# Calculated formation energy and volume per atom for crystals that contain oxygen

The table lists formation energy and volume per atom for 8 crystals that contain oxygen. All values were calculated with SevenNet-0 in SevenNet.

| crystal | structure | formation energy (eV/atom) | volume per atom (Å³) |
|---|---|---|---|
| ZrSi3O8 | R3m | -2.861 | 20.3 |
| BaSrZrO4 | Cmcm | -3.079 | 16.8 |
| Mg2Ag2CO | R3m | -0.232 | 15.8 |
| LaScO3 | I4/mcm | -3.521 | 13.4 |
| YScO3 | R3c | -3.568 | 13.3 |
| Zn2SnO4 | Cmmm | -1.516 | 12.2 |
| Hf2N2O | P-3m1 | -2.139 | 12.0 |
| Li7TiO6 | R3 | -2.069 | 9.3 |

No clear link between formation energy and volume per atom appears here.